Here we list minimum direct gap and Poisson's ratio for 15 crystals that contain thallium. The calculations used PBE and were run in VASP.

| crystal | structure | minimum direct gap (eV) | Poisson's ratio |
|---|---|---|---|
| TlCl | zinc blende | 3.342 | 0.48 |
| TiTl2F6 | P-3m1 | 4.047 | 0.39 |
| Tl2SnF6 | P-3m1 | 4.316 | 0.38 |
| Tl3Br2Cl | P-6m2 | 2.132 | 0.35 |
| TlBr | rock salt | 2.307 | 0.32 |
| CsTlI2 | P-3m1 | 3.026 | 0.32 |
| KTlI2 | P4/mmm | 2.907 | 0.32 |
| TlSe | I4/mcm | 0.721 | 0.31 |
| Tl2SnAs2S6 | P-3 | 1.136 | 0.29 |
| HfTl2As2S6 | P-3 | 1.924 | 0.28 |
| InTlTe2 | I4/mcm | 0.764 | 0.27 |
| TlSbO3 | R-3 | 2.482 | 0.25 |
| TlBiTe2 | R-3m | 0.460 | 0.25 |
| LuTlTe2 | R-3m | 1.523 | 0.25 |
| TlSbTe2 | R-3m | 0.175 | 0.24 |

The largest minimum direct gap belongs to Tl2SnF6 (4.316 eV). The smallest minimum direct gap belongs to TlSbTe2 (0.175 eV). In most cases, the minimum direct gap is larger where the Poisson's ratio is higher. This is a tendency, not a rule.

TlSe is an exception. Its Poisson's ratio is higher than that of TlSbO3 (0.31 against 0.25). Yet its minimum direct gap is smaller: 0.721 eV against 2.482 eV. For the 4 crystals that contain tellurium, the minimum direct gap averages 0.730 eV. For the remaining crystals it averages 2.576 eV.